### Data for crystals of space group R3m that contain arsenic: formation energy, band gap and lattice parameter a

The 8 crystals of space group R3m that contain arsenic below are listed with their formation energy, band gap and lattice parameter a, computed by revTPSS in VASP 6.6.1.

```
crystal	formation energy (eV/atom)	band gap (eV)	a (Å)
BeSnAs2	-0.12	0.182	3.9648
BePbAs2	0.09	0.000	4.0139
K4ZnAsP	-0.42	1.042	5.6798
Al2AsP	-0.51	1.381	3.9467
Al2SbAs	-0.23	0.661	4.1931
Al5As4P	-0.48	1.400	3.9912
BeGeAs2	-0.12	0.000	3.8339
Al4SbAs2P	-0.35	0.420	4.0664
```

K4ZnAsP has the largest lattice parameter a in the table, 5.6798 Å. The smallest is that of BeGeAs2, 3.8339 Å. The data show no systematic dependence of band gap on lattice parameter a. Values of lattice parameter a along a group: BeGeAs2 3.8339 Å, BeSnAs2 3.9648 Å, BePbAs2 4.0139 Å. Each step down the group increases the lattice parameter a.